# Mean nearest-neighbour distance, formation energy and density of states near the Fermi level of crystals of space group C2/m

Using GPAW 26.7.0 at the PBEsol level, we calculated the mean nearest-neighbour distance, formation energy and density of states near the Fermi level of 8 crystals of space group C2/m. The values are listed below.

| crystal | mean nearest-neighbour distance (Å) | formation energy (eV/atom) | DOS within 0.2 eV of the Fermi level (states/eV per atom) |
|---|---|---|---|
| FeNiW4B4 | 2.09 | −0.5007 | 0.4 |
| Ti2FeSe2S2 | 2.35 | −1.1157 | 0.6 |
| Al3Ni | 2.57 | −0.2217 | 0.5 |
| NbVGa6 | 2.63 | −0.2998 | 0.2 |
| VWGe4 | 2.65 | −0.1532 | 0.4 |
| TiNbGa6 | 2.65 | −0.4173 | 0.3 |
| Al6Cu | 2.71 | −0.0278 | 0.4 |
| CaZnAg | 2.78 | −0.2902 | 0.6 |

For this set of crystals, the density of states near the Fermi level neither rises nor falls consistently with the formation energy.